# Volume per atom and density of crystals of the CsCl type

What follows are the calculated volume per atom and density of 16 crystals of the CsCl type. The method was TPSS, and the program was VASP. Unlike the other columns, the mean atomic mass is not a calculated value. It is read off the formula.

```
crystal  volume per atom (Å³)  mean atomic mass (u)  density (g/cm³)
InBr                     30.5                  97.4            5.300
TlBr                     31.9                 142.1            7.410
VRu                      13.3                  76.0            9.470
BeAu                     12.8                 103.0           13.327
CsBr                     42.1                 106.4            4.199
AlNi                     11.8                  42.8            6.019
CdAg                     18.7                 110.1            9.797
NaI                      33.2                  74.9            3.748
NbMo                     16.8                  94.4            9.346
AlRh                     13.3                  64.9            8.087
AuW                      16.6                 190.4           19.012
AuPd                     16.2                 151.7           15.553
TiOs                     14.6                 119.0           13.550
InI                      36.3                 120.9            5.524
RbI                      45.4                 106.2            3.888
CsI                      50.8                 129.9            4.250
```

The density spans a range from 3.748 g/cm³ for NaI to 19.012 g/cm³ for AuW. Crystals with a larger volume per atom tend to have a lower density. AuW and AlNi break the pattern. The volume per atom of AuW, 16.6 Å³, is larger than the 11.8 Å³ of AlNi. Even so, its density is higher: 19.012 g/cm³ against 6.019 g/cm³. The atoms of AuW take up more volume than those of AlNi. Even so, AuW has the higher density. Its mean atomic mass is 190.4 u, while that of AlNi is 42.8 u. Because density is mass per volume, the heavier atoms decide the outcome. Split the table in two. The 3 crystals that contain gold average 15.964 g/cm³ in density, and the remaining ones average 6.968 g/cm³. NbMo and AuW have nearly the same volume per atom, 16.8 Å³ and 16.6 Å³. Their density differs clearly, 9.346 g/cm³ against 19.012 g/cm³.